**Crystals that contain oxygen: minimum optical phonon frequency and maximum zone-centre phonon frequency without LO shift**

The minimum optical phonon frequency and maximum zone-centre phonon frequency without LO shift listed here for 9 crystals that contain oxygen are calculated values (PBEsol, the unnamed code).

| crystal | structure | min. optical phonon at Γ (cm⁻¹) | max. phonon at Γ, no LO shift (cm⁻¹) |
|---|---|---|---|
| GaAgO2 | I-42d | 34 | 716 |
| HfSn3O8 | P-42m | -151 | 706 |
| Ca2PtO4 | Pbam | 95 | 591 |
| Al3Si5N9O | Pbcm | -275 | 1248 |
| Cr2GaAuO4 | C2/m | 55 | 570 |
| Zn2CdO3 | Imm2 | 75 | 528 |
| Ba2ZrNbO6 | P4/mmm | 82 | 657 |
| TaIrO4 | Cmmm | 53 | 738 |
| CaRuO3 | Cmcm | 90 | 662 |

A higher minimum optical phonon frequency generally goes with a lower maximum zone-centre phonon frequency without LO shift here, though not in every case. The tendency fails for CaRuO3 compared with Cr2GaAuO4. Its minimum optical phonon frequency is higher (90 cm⁻¹ against 55 cm⁻¹), but its maximum zone-centre phonon frequency without LO shift is higher (662 cm⁻¹ against 570 cm⁻¹). The minimum optical phonon frequency is highest for Ca2PtO4 (95 cm⁻¹) and lowest for Al3Si5N9O (-275 cm⁻¹).

Read negative phonon frequencies in the table as imaginary ones. One of them is enough to show that this form of the structure is not stable.